The following table gives the elastic constant C13, Young's modulus, bulk modulus and elastic constant C11 for 17 crystals of space group I-4m2 that contain sulfur. These values come from Stillinger-Weber calculations carried out in LAMMPS.

| crystal | C13 (GPa) | Young's modulus (GPa) | bulk modulus (GPa) | C11 (GPa) |
|---|---|---|---|---|
| Hg3Te2S | 41.26 | 43.7 | 48.82 | 71 |
| Hg3TeS2 | 49.17 | 48.4 | 55.99 | 75 |
| Hg5TeSe2S2 | 46.04 | 49.3 | 54.07 | 77 |
| Zn4HgS5 | 62.92 | 56.9 | 74.69 | 104 |
| Hg5Se2S3 | 50.08 | 58.3 | 61.01 | 93 |
| ZnHg2S3 | 59.78 | 59.3 | 74.58 | 118 |
| Hg3SeS2 | 51.08 | 59.4 | 62.20 | 95 |
| Zn2HgS3 | 62.00 | 59.6 | 76.74 | 118 |
| Cd5Te2S3 | 37.76 | 71.2 | 51.16 | 84 |
| Zn2HgSe2S | 57.52 | 72.1 | 68.79 | 99 |
| Zn5TeS4 | 67.62 | 72.6 | 88.12 | 160 |
| Cd5TeSe2S2 | 37.48 | 76.8 | 53.15 | 93 |
| CdHg2S3 | 50.85 | 76.8 | 65.96 | 108 |
| Zn5Se4S | 55.11 | 78.5 | 70.16 | 108 |
| Zn5TeSe2S2 | 65.07 | 81.6 | 84.39 | 143 |
| Zn5Te2SeS2 | 65.51 | 88.1 | 86.02 | 154 |
| Cd4HgS5 | 41.86 | 94.2 | 62.47 | 116 |

The bulk modulus is highest for Zn5TeS4 (88.12 GPa) and lowest for Hg3Te2S (48.82 GPa). Crystals with a higher elastic constant C13 tend to have a higher bulk modulus as well. Hg3Te2S departs from this trend. Its elastic constant C13 is higher than that of Cd5TeSe2S2 (41.26 GPa against 37.48 GPa), yet its bulk modulus is lower (48.82 GPa against 53.15 GPa). The mean bulk modulus is 77.94 GPa among the 8 crystals that contain zinc and 57.20 GPa among the rest. Along the series Zn5TeSe2S2 84.39 GPa, Cd5TeSe2S2 53.15 GPa, Hg5TeSe2S2 54.07 GPa, the bulk modulus changes direction as the element moves down its group.